Crystals that contain lead: calculated Fermi velocity and density of states near the Fermi level

For 7 crystals that contain lead, the table lists the Fermi velocity and density of states near the Fermi level as computed with WC. I ran all calculations in FLEUR MaX-R8.1. The geometries come from an earlier relaxation with r2SCAN, not from the method used for the properties.

```
crystal,structure,mean Fermi velocity (×10⁵ m/s),DOS within 0.2 eV of the Fermi level (states/eV per atom)
CaMg2Pb,P4/mmm,6.622,0.5
ZnPbSeS,P4/mmm,6.934,0.2
ThPb,P4/mmm,4.277,0.8
HgPbSeS,P4/mmm,5.830,0.3
Fe2PtPb,F-43m,4.415,0.6
SrMg2Pb,P4/mmm,6.329,0.5
BaMg2Pb,P4/mmm,4.960,0.7
```

In general, the Fermi velocity is lower where the density of states near the Fermi level is higher, although the trend is not strict. Compare CaMg2Pb and HgPbSeS. The density of states near the Fermi level of CaMg2Pb is higher (0.5 states/eV per atom against 0.3 states/eV per atom), but its Fermi velocity is higher (6.622 ×10⁵ m/s against 5.830 ×10⁵ m/s), contrary to the tendency.